**Table of elastic constant C11, Debye temperature, mean nearest-neighbour distance and longitudinal speed of sound for crystals of the Cu3Au type**

The table below lists the elastic constant C11, Debye temperature, mean nearest-neighbour distance and longitudinal speed of sound of 15 crystals of the Cu3Au type, all calculated with SevenNet-l3i5 in SevenNet 0.13.0.

\begin{tabular}{lrrrr}
\hline
crystal & C11 (GPa) & elastic Debye temperature (K) & mean nearest-neighbour distance (Å) & longitudinal speed of sound (km/s) \\
\hline
TaIr3 & 465.9 & 317 & 2.78 & 4.85 \\
VIr3 & 451.8 & 396 & 2.72 & 5.33 \\
NbIr3 & 424.1 & 328 & 2.78 & 4.98 \\
FePt3 & 400.8 & 325 & 2.76 & 4.94 \\
PtW3 & 339.0 & 244 & 2.83 & 4.48 \\
CoNi3 & 321.6 & 510 & 2.48 & 6.47 \\
Mn3Pt & 320.4 & 379 & 2.60 & 5.56 \\
TiPt3 & 316.7 & 277 & 2.79 & 4.42 \\
VPd3 & 234.0 & 344 & 2.76 & 5.08 \\
Ni3Sn & 218.0 & 356 & 2.63 & 5.05 \\
ZrCo3 & 215.6 & 320 & 2.65 & 5.30 \\
ScPd3 & 188.2 & 306 & 2.84 & 4.70 \\
Cu3Pd & 186.8 & 331 & 2.63 & 4.79 \\
VZn3 & 158.8 & 341 & 2.71 & 5.11 \\
ScGa3 & 95.1 & 231 & 2.92 & 3.93 \\
\hline
\end{tabular}

Look down the table and a trend appears: crystals whose mean nearest-neighbour distance is larger usually have a Debye temperature that is lower. Compare VIr3 with Cu3Pd. VIr3 has a larger mean nearest-neighbour distance, 2.72 Å against 2.63 Å, and still its Debye temperature, at 396 K, is higher than that of Cu3Pd, at 331 K. Likewise, VPd3 has a larger mean nearest-neighbour distance than ZrCo3 (2.76 Å and 2.65 Å respectively), yet its Debye temperature is higher: 344 K, compared with 320 K for ZrCo3. Of all the crystals here, ScGa3 has the largest mean nearest-neighbour distance (2.92 Å) and CoNi3 the smallest (2.48 Å).